The table gives the maximum zone-centre phonon frequency without LO shift, c-axis phonon-limited resistivity at 300 K and electron mean free path at 300 K of 16 crystals of two elements, all of which I computed at the PBEsol level using the unnamed plane-wave code.

| crystal | max. phonon at Γ, no LO shift (cm⁻¹) | c-axis phonon-limited resistivity at 300 K (μΩ cm) | electron mean free path at 300 K (nm) |
|---|---|---|---|
| NbW2 (CdI2 type) | 240 | 3.73 | 23.22 |
| IrRu5 (R32) | 262 | 6.11 | 8.42 |
| Al5Pt (I4/mcm) | 455 | 8.04 | 14.91 |
| In3Ni2 (P-3m1) | 211 | 9.45 | 20.96 |
| Nb3W (P4/mmm) | 244 | 10.99 | 5.61 |
| Ta2C (CdI2 type) | 667 | 12.96 | 17.77 |
| In2Ni (I4/mcm) | 207 | 14.48 | 11.45 |
| TiIr3 (I4/mmm) | 243 | 19.74 | 4.83 |
| BaMg4 (I4/mmm) | 230 | 30.98 | 5.62 |
| TiS (NiAs type) | 362 | 32.21 | 5.23 |
| Ti2N (I4_1/amd) | 653 | 38.05 | 6.54 |
| ZrAs (P6_3/mmc) | 270 | 40.20 | 9.74 |
| Zr3C (R-3c) | 549 | 67.12 | 2.33 |
| Li5Zr2 (R-3m) | 407 | 75.02 | 2.35 |
| V2Ga (I4/mmm) | 269 | 101.72 | 3.74 |
| Y2C (R-3m) | 396 | 104.90 | 4.11 |

As a rule, though not without exceptions, the crystals with a higher c-axis phonon-limited resistivity at 300 K are those whose electron mean free path at 300 K is shorter. An exception is found for Ta2C and IrRu5: the c-axis phonon-limited resistivity at 300 K of Ta2C is higher (12.96 μΩ cm against 6.11 μΩ cm), yet its electron mean free path at 300 K is longer (17.77 nm against 8.42 nm). NbW2 shows the longest electron mean free path at 300 K in the table, 23.22 nm, while Zr3C shows the shortest, 2.33 nm.